### Results for crystals of space group P4/mmm, density of states near the Fermi level and Fermi velocity

This log entry collects the density of states near the Fermi level and Fermi velocity of 14 crystals of space group P4/mmm, calculated at the PBEsol level in CP2K. Relaxation of the structures was done separately, with r2SCAN, ahead of these runs. The mean atomic mass is not a calculated result but follows directly from the formula.

| crystal | mean atomic mass (u) | DOS within 0.2 eV of the Fermi level (states/eV per atom) | mean Fermi velocity (×10⁵ m/s) |
|---|---|---|---|
| Al3Mo | 44.2 | 0.549 | 5.59 |
| Al2NiRh | 53.9 | 0.423 | 4.55 |
| Zn2CuAg | 75.5 | 0.242 | 12.16 |
| TiAl2Ni | 40.1 | 0.505 | 3.85 |
| TiTaC2 | 63.2 | 0.298 | 6.88 |
| AlGaCo2 | 53.6 | 0.608 | 2.39 |
| AlCuRh2 | 74.1 | 0.999 | 2.75 |
| ZrTiN2 | 41.8 | 0.414 | 7.38 |
| Al3Pt | 69.0 | 0.326 | 8.38 |
| Ti2TaBi | 121.4 | 0.851 | 3.09 |
| ZrHfSi2 | 81.5 | 0.247 | 3.75 |
| AlGaIr2 | 120.3 | 0.371 | 3.48 |
| TiTaCN | 63.7 | 0.345 | 7.98 |
| HfTiN2 | 63.6 | 0.401 | 7.52 |

Set side by side, Fermi velocity and density of states near the Fermi level mostly run against each other, a higher Fermi velocity going with a lower density of states near the Fermi level. An exception is ZrTiN2 against ZrHfSi2. Its Fermi velocity is higher (7.38 ×10⁵ m/s against 3.75 ×10⁵ m/s), yet its density of states near the Fermi level is higher (0.414 states/eV per atom against 0.247 states/eV per atom).